Table of change in volume per atom, distance to the site's neighbours and substitution energy for chlorine-doped crystals

The table below covers 13 chlorine-doped crystals. For each one it gives the change in volume per atom, distance to the site's neighbours and substitution energy as I computed them with MACE-MPA-0 in MACE.

```
crystal     crystal structure                                                               defect  change in volume (%)  mean distance to neighbours (Å)  substitution energy (eV)
BaCu2Se2               I4/mmm                                           Cl-doped, cell of 25 atoms                   3.9                            3.223                      -0.4
MgCdTe2                  P3m1                                           Cl-doped, cell of 36 atoms                  -0.4                            3.023                      -0.5
Mg6TeSe3S2               P3m1                                           Cl-doped, cell of 48 atoms                  -0.5                            2.812                       0.0
LiScS2                   R-3m                                           Cl-doped, cell of 28 atoms                   0.7                            2.781                      -0.4
ZrSiS                  P4/nmm                                           Cl-doped, cell of 24 atoms                   1.2                            2.738                       0.9
Al2CdS4                spinel                                           Cl-doped, cell of 28 atoms                   0.6                            2.671                      -0.2
Nb2SnC               P6_3/mmc                                           Cl-doped, cell of 32 atoms                   1.9                            2.456                       2.9
Ta4C3                     R3m                                           Cl-doped, cell of 28 atoms                   3.0                            2.426                       3.9
BaTiO3                   Cmm2  Cl-doped, +2.4% biaxial strain in the (110) plane, cell of 30 atoms                   2.3                            2.390                       2.4
ZrO2                 P4_2/nmc                                           Cl-doped, cell of 24 atoms                   5.0                            2.387                       4.8
LiFeP                  P4/nmm                                           Cl-doped, cell of 24 atoms                   0.8                            2.370                       1.5
RuO2                 P4_2/mnm                                           Cl-doped, cell of 24 atoms                   2.9                            2.256                       1.8
TiRu3O8                  Cmmm                                           Cl-doped, cell of 24 atoms                   3.1                            2.254                       1.8
```

Cl-doped BaCu2Se2 has the largest distance to the site's neighbours in the table at 3.223 Å, and Cl-doped TiRu3O8 has the smallest distance to the site's neighbours at 2.254 Å. The substitution energy and the distance to the site's neighbours run against each other fairly well: a higher substitution energy mostly means a smaller distance to the site's neighbours, with some exceptions. One case that doesn't fit is Cl-doped Nb2SnC compared with Cl-doped LiFeP. The substitution energy of Cl-doped Nb2SnC is 2.9 eV and that of Cl-doped LiFeP is 1.5 eV, but the distance to the site's neighbours of Cl-doped Nb2SnC (2.456 Å) is larger than the 2.370 Å of Cl-doped LiFeP. Averaged over the 4 crystals that contain oxygen, the distance to the site's neighbours is 2.322 Å. For the rest it is 2.722 Å.

The defect energies are for neutral defects, with atoms exchanged with the pure elements.